Using PBE in the unnamed plane-wave code, the defect formation energy, maximum gap near the Fermi level and maximum shift of a host atom were calculated for 10 oxygen interstitials, and these values make up the table below.

```
crystal    crystal structure                                                                     defect  defect formation energy (eV)  max. gap near the Fermi level (eV)  max. shift of a host atom (Å)
Al2O3                   R-3c                                           O interstitial, cell of 41 atoms                          8.75                                4.81                          0.731
YScTa2O8                  P2                                           O interstitial, cell of 25 atoms                          1.37                                3.74                          0.942
Al2S3                   P6_1                                           O interstitial, cell of 31 atoms                         -1.42                                2.93                          1.517
Ba2TaBiO6               Pmm2                                           O interstitial, cell of 31 atoms                         -0.93                                1.42                          0.814
RbK5S6                  Amm2                                           O interstitial, cell of 37 atoms                         -1.41                                1.35                          0.345
NiSb2O4             P4_2/mbc                                           O interstitial, cell of 29 atoms                         -0.18                                0.74                          0.214
AlGaIn2N4                I-4                                           O interstitial, cell of 33 atoms                          0.93                                0.67                          0.635
CdTe             zinc blende                                           O interstitial, cell of 33 atoms                         -0.09                                0.62                          0.513
Al2Os                 I4/mmm  O interstitial, −1.6% biaxial strain in the (001) plane, cell of 28 atoms                         -0.91                                0.40                          0.410
TiPtSn          half-Heusler                                           O interstitial, cell of 25 atoms                         -0.45                                0.21                          0.234
```

There is a tendency in the table for a larger maximum shift of a host atom to go together with a larger maximum gap near the Fermi level, even if not every crystal fits it. One exception can be seen when comparing the O interstitial in Al2Os with the O interstitial in NiSb2O4. Although the O interstitial in Al2Os has the larger maximum shift of a host atom (0.410 Å against 0.214 Å), its maximum gap near the Fermi level of 0.40 eV is smaller than that of the O interstitial in NiSb2O4, which is 0.74 eV. The crystals the O interstitial in Al2S3 and the O interstitial in Al2O3 break the pattern as well, since the O interstitial in Al2S3 combines the larger maximum shift of a host atom of the two (1.517 Å vs. 0.731 Å) with a smaller maximum gap near the Fermi level (2.93 eV vs. 4.81 eV). At 4.81 eV, the maximum gap near the Fermi level of the O interstitial in Al2O3 is the largest in the table, whereas the O interstitial in TiPtSn has the smallest maximum gap near the Fermi level, with 0.21 eV.